# Computed values of maximum zone-centre phonon frequency without LO shift and density for crystals of space group P3m1

This table presents the maximum zone-centre phonon frequency without LO shift and density of 6 crystals of space group P3m1. The values were computed with r2SCAN using VASP. The mean atomic mass given in the table is derived from the composition rather than from the calculations.

| crystal | max. phonon at Γ, no LO shift (cm⁻¹) | density (g/cm³) | mean atomic mass (u) |
|---|---|---|---|
| Hg4Te3Se | 159 | 7.69 | 158.0 |
| AgInTe2 | 185 | 5.77 | 119.5 |
| MgCd2Te2Se | 296 | 4.98 | 97.2 |
| InSbAsN | 457 | 5.98 | 81.4 |
| WSi3C4 | 843 | 5.99 | 39.5 |
| InB3N4 | 1239 | 5.28 | 25.4 |

Among the crystals in the table, InB3N4 has the highest maximum zone-centre phonon frequency without LO shift, at 1239 cm⁻¹, while Hg4Te3Se has the lowest, at 159 cm⁻¹. Sorting the table by mean atomic mass gives the opposite order to sorting it by maximum zone-centre phonon frequency without LO shift, without exception. A mean maximum zone-centre phonon frequency without LO shift of 213 cm⁻¹ is found for the 3 entries that contain tellurium, against 846 cm⁻¹ for the rest of the table.